The table below gives the longitudinal speeds of sound of 17 crystals of space group P3m1, calculated with GFN1-xTB in tblite 0.8.0. The mean atomic mass in the table follows from the chemical formula alone.

| crystal | mean atomic mass (u) | longitudinal speed of sound (km/s) |
|---|---|---|
| In3As2P | 88 | 3.880 |
| In6AsP5 | 77 | 4.503 |
| AlGa3SbAs3 | 73 | 4.278 |
| SiGe7 | 67 | 4.971 |
| Ga3As2P | 65 | 4.729 |
| Al2Ga6As7P | 64 | 4.539 |
| Ga2AsP | 61 | 4.953 |
| SiGe2 | 58 | 5.479 |
| TaSi3Ge2C2 | 54 | 5.039 |
| Al2InAsP4 | 46 | 5.207 |
| Al3As2P | 44 | 5.708 |
| GaAlP2 | 40 | 6.298 |
| Al3AsP2 | 36 | 6.406 |
| AlB5As2P4 | 30 | 8.280 |
| NbSi3C4 | 28 | 8.494 |
| Si5SnC6 | 28 | 9.617 |
| B3P2N | 18 | 11.595 |

In most cases, a crystal whose mean atomic mass is higher has a lower longitudinal speed of sound. For SiGe7 and Al2Ga6As7P, the relation is reversed. The mean atomic mass of SiGe7 is higher (67 u against 64 u), but its longitudinal speed of sound is higher (4.971 km/s against 4.539 km/s). At 11.595 km/s, the longitudinal speed of sound of B3P2N is the highest in the set. At the other end is In3As2P, with 3.880 km/s.